Computed maximum gap near the Fermi level and substitution energy: point defects in crystals that contain hafnium

Using VASP with r2SCAN, we computed maximum gap near the Fermi level and substitution energy for 8 point defects in crystals that contain hafnium. The values follow.

\begin{tabular}{lrrrr}
\hline
crystal & crystal structure & defect & max. gap near the Fermi level (eV) & substitution energy (eV) \\
\hline
HfTiSe4 & – & Zr-doped, sheet, cell of 36 atoms & 0.260 & -0.01 \\
HfTiSe2S2 & – & Cl-doped, sheet, cell of 36 atoms & 0.549 & -0.53 \\
Hf3Ge3N8 & Imm2 & O-doped, cell of 28 atoms & 1.157 & -2.30 \\
HfSiC2 & P3m1 & Ga-doped, cell of 72 atoms & 1.407 & 1.82 \\
Zr2HfTiO8 & P2 & N-doped, cell of 48 atoms & 1.562 & 5.52 \\
HfS2 & – & Cl-doped, sheet, cell of 36 atoms & 1.728 & -0.04 \\
Hf3TiO8 & P-43m & Nb-doped, cell of 48 atoms & 3.600 & 2.34 \\
HfO2 & P2\_1/c & Na-doped, cell of 24 atoms & 3.761 & 12.42 \\
\hline
\end{tabular}

Na-doped HfO2 shows the largest maximum gap near the Fermi level here (3.761 eV), while Zr-doped HfTiSe4 shows the smallest (0.260 eV). Where the substitution energy is higher, the maximum gap near the Fermi level is usually larger too. This does not hold for Zr-doped HfTiSe4 and O-doped Hf3Ge3N8. Although Zr-doped HfTiSe4 has the higher substitution energy (−0.01 eV against −2.30 eV), its maximum gap near the Fermi level of 0.260 eV is smaller than the 1.157 eV of O-doped Hf3Ge3N8. In a further exception, the substitution energy of Ga-doped HfSiC2 is higher than that of Cl-doped HfS2, 1.82 eV against −0.04 eV, while its maximum gap near the Fermi level is smaller, 1.407 eV against 1.728 eV.

All defects are neutral. Their energies refer to atoms exchanged with the pure elements.